Crystals that contain bismuth: elastic constant C11 and minimum optical phonon frequency

This table gives calculated values of the elastic constant C11 and minimum optical phonon frequency for 9 crystals that contain bismuth, with every calculation done in UPET 0.3.1 at the PET-OMat-S level.

| crystal | structure | C11 (GPa) | min. optical phonon at Γ (cm⁻¹) |
|---|---|---|---|
| Nd2GaAu2Bi | P-6m2 | 135.7 | −74.6 |
| Mg6BiAs3 | R-3m | 77.2 | −60.7 |
| Na5Sr2Bi3 | I4/mmm | 31.0 | 16.7 |
| CuBiTe2 | R3m | 40.4 | 20.4 |
| Ga2InBi2P | I-4m2 | 60.2 | 23.9 |
| LaTi2BiO6 | P4/mmm | 296.8 | 45.0 |
| CaMg2Bi2 | P-3m1 | 64.6 | 52.3 |
| NaLi2LaBi2 | P-3m1 | 72.6 | 62.4 |
| ScFeBi2O6 | R3 | 205.8 | 82.1 |

Of all the crystals in the table, ScFeBi2O6 has the highest minimum optical phonon frequency at 82.1 cm⁻¹, while Nd2GaAu2Bi has the lowest minimum optical phonon frequency at −74.6 cm⁻¹. In this table, the minimum optical phonon frequency and the elastic constant C11 do not seem to be related in any clear way. Any negative entries among the phonon frequencies in the table represent imaginary frequencies. These tell us that the structure cannot be stable in this form.